## Computed net spin moments per atom, crystals that contain cobalt

The data set covers 15 crystals that contain cobalt. Their net spin moments per atom are computed values, from PBE calculations run in VASP. Mean atomic masses are included for reference and are derived from the formulae, not from the calculations.

```
crystal                mean atomic mass (u)  net moment per atom (μB)
La5CoPb3 (P6_3/mcm)                     153                     0.000
InTlCo2Cu2 (P-6m2)                       94                     0.393
Cd4Co6B (P6_3/mmc)                       74                     0.579
Nb2Co3Ge (P6_3/mmc)                      73                     0.000
Nb2GaCo3 (P6_3/mmc)                      72                     0.001
TaCoC2 (Pnma)                            66                     0.000
CoRuSiGe (P2_1)                          65                     0.238
Mg3Ga7Co2 (C2/c)                         57                     0.000
YAl2Co9 (I4_1/amd)                       56                     0.879
Al7Cd3Co3 (P6_3/mmc)                     54                     0.057
Ti4Co2Si2Ge3 (Ibam)                      53                     0.000
Co2Rh3B2C2 (P6_3/mmc)                    52                     0.000
GaCoAgO3 (Pmn2_1)                        47                     0.515
CoCu2SiO4 (I-42m)                        35                     0.380
FeCoB2 (Pmma)                            34                     0.199
```

Sorting by net spin moment per atom does not bring the values of mean atomic mass into any recognisable order.